We calculated the bulk modulus and maximum zone-centre phonon frequency without LO shift for 20 crystals that contain cobalt with SevenNet-0 in SevenNet. The results are given in the table.

```
crystal       structure  bulk modulus (GPa)  max. phonon at Γ, no LO shift (cm⁻¹)
MgCoTe4          P2_1/c                55.3                                220.05
MgCoF4             Cmmm                77.3                                420.17
Mn2Co3Ni3          P4mm               106.2                                227.80
La2Co3AuSi4       P-4m2               119.3                                344.41
Al3CoCu            P3m1               121.1                                320.41
MnFeCo6          P4/mmm               136.8                                220.70
MnAl4CoNi4         P4mm               143.3                                325.54
CoNiCu2            Imm2               154.8                                257.94
VFeCoNi            Pmmm               155.5                                231.52
MnFeCo5Pt          Pmmm               163.2                                213.99
Co8Si3Ge5            R3               165.9                                376.27
MgFeCo2         Heusler               166.9                                351.77
MnFe2Co            P3m1               167.8                                369.88
Co2Ni2RuSi10       R-3m               168.5                                376.13
V2CoRuSi2          R-3m               178.2                                321.13
Al5Co2Ru3          P2/m               184.3                                339.10
NbCo2Pt          P4/mmm               195.5                                209.67
Nb4Co7Ge6         Im-3m               199.4                                266.66
InFe2Co4Ge         R-3m               208.5                                235.31
Co5Ir3             Fmm2               239.7                                227.96
```

In this set, the bulk modulus ranged from 55.3 GPa for MgCoTe4 to 239.7 GPa for Co5Ir3. Sorting the crystals by maximum zone-centre phonon frequency without LO shift left their bulk modulus values in no recognisable order. We split the table into the 3 crystals that contain magnesium and the others. The mean bulk modulus was 99.8 GPa for the first group and 165.2 GPa for the second.